## Values of band gap and formation energy for crystals of space group Immm that contain fluorine

The table lists band gap and formation energy for 14 crystals of space group Immm that contain fluorine. All values were calculated with PBEsol in Quantum ESPRESSO 7.5.

\begin{tabular}{lrr}
\hline
crystal & band gap (eV) & formation energy (eV/atom) \\
\hline
AlFeF5 & 0.38 & -2.80 \\
Mg3ZnF8 & 5.42 & -3.23 \\
CaZnCd2F8 & 3.37 & -2.60 \\
Ca2ZnF6 & 5.20 & -3.35 \\
Sr2CaF6 & 6.92 & -3.96 \\
ZnSn2F6 & 2.91 & -2.18 \\
Ca2BeF6 & 5.88 & -3.39 \\
Na2LiF3 & 6.56 & -2.74 \\
MgZnCd2F8 & 3.35 & -2.51 \\
NaLi2F3 & 7.39 & -2.83 \\
Cs3HF2 & 3.19 & -1.87 \\
ZnCd2F6 & 2.95 & -2.16 \\
Cd2HgF6 & 1.80 & -1.91 \\
Ca2MgF6 & 6.71 & -3.75 \\
\hline
\end{tabular}

The band gap is largest for NaLi2F3 (7.39 eV) and smallest for AlFeF5 (0.38 eV). Where the formation energy is higher, the band gap is mostly smaller.

Cs3HF2 and AlFeF5 go against this. The formation energy of Cs3HF2 is higher, -1.87 eV/atom against -2.80 eV/atom. Yet its band gap is larger, 3.19 eV against 0.38 eV. Na2LiF3 and Ca2ZnF6 likewise do not follow the tendency. With -2.74 eV/atom, the formation energy of Na2LiF3 is higher than the -3.35 eV/atom of Ca2ZnF6. Its band gap of 6.56 eV is nonetheless larger than 5.20 eV.

Band gaps from PBEsol are usually smaller than measured ones.